Listed below are 13 crystals that contain titanium together with their net spin moments per atom, as calculated in VASP 6.6.1 at the r2SCAN level. The crystal structures had been relaxed beforehand with a different method, PBE+U. The mean atomic mass in the table is not a calculated result. It follows directly from the chemical formula.

```
crystal       structure  mean atomic mass (u)  net moment per atom (μB)
LiTiCrO4           Imma                  24.4                      0.00
KTiMnF7            Cmcm                  27.5                      0.50
K6TiVO7              Pc                  29.7                      0.07
Ti2CrFeO6            P1                  30.0                      0.00
Ti2MnNiO6            R3                  30.5                      0.00
TiMn4Fe3O12        Im-3                  31.4                      1.30
RbTiMnF7           Cmcm                  32.1                      0.50
TiFe5O8            R-3m                  32.5                      0.22
Ti4Cr2Ag3O13       C2/m                  37.6                      0.23
Ti4Ni3PbO12        Im-3                  38.3                      0.30
La4TiCr2O12         R-3                  47.3                      0.00
Ti3Fe2Bi6O18         Cm                  62.0                      0.00
TiCrTl4O6          C2/c                  84.4                      0.25
```

The mean net spin moment per atom is 0.57 μB among the 4 crystals that contain manganese and 0.12 μB among those that do not. In this table there is no clear relation between the mean atomic mass and the net spin moment per atom.